## Calculated mean nearest-neighbour distance and formation energy of crystals that contain calcium

We report the mean nearest-neighbour distance and formation energy of 11 crystals that contain calcium, calculated at the PBE+D3 level with VASP 6.6.1. These calculations give no indication of whether each crystal can be synthesised, and some of them have so far been proposed only on paper.

| crystal | structure | mean nearest-neighbour distance (Å) | formation energy (eV/atom) |
|---|---|---|---|
| CaTlBi | half-Heusler | 3.23 | -0.312 |
| CaBe2AsP | C2/m | 2.37 | -0.696 |
| Ca4Li2CdHg | R-3m | 3.27 | -0.289 |
| Ca4Li2CdAg | R-3m | 3.26 | -0.238 |
| CaHgBi | half-Heusler | 3.12 | -0.405 |
| CaLiGaAs2 | P3m1 | 2.57 | -0.843 |
| CaMg4O5 | Immm | 2.11 | -2.799 |
| CaLa2Cu2O6 | I4/mmm | 2.11 | -2.344 |
| CaMgAsI | Pmm2 | 2.72 | -0.953 |
| CsCaCl3 | cubic perovskite | 2.94 | -2.491 |
| CaAuBi | half-Heusler | 2.98 | -0.714 |

Values of the formation energy range from -2.799 eV/atom for CaMg4O5 to -0.238 eV/atom for Ca4Li2CdAg. On the whole, the data show a positive tendency, with a higher formation energy mostly found alongside a larger mean nearest-neighbour distance. Comparing CsCaCl3 with CaBe2AsP illustrates a departure from the trend. With a mean nearest-neighbour distance of 2.94 Å against 2.37 Å, CsCaCl3 might be expected to follow the pattern, yet its formation energy of -2.491 eV/atom is lower than the -0.696 eV/atom found for CaBe2AsP. The mean nearest-neighbour distance of CsCaCl3 (2.94 Å) is very close to that of CaAuBi (2.98 Å), whereas their formation energies are distinctly different, at -2.491 eV/atom and -0.714 eV/atom respectively.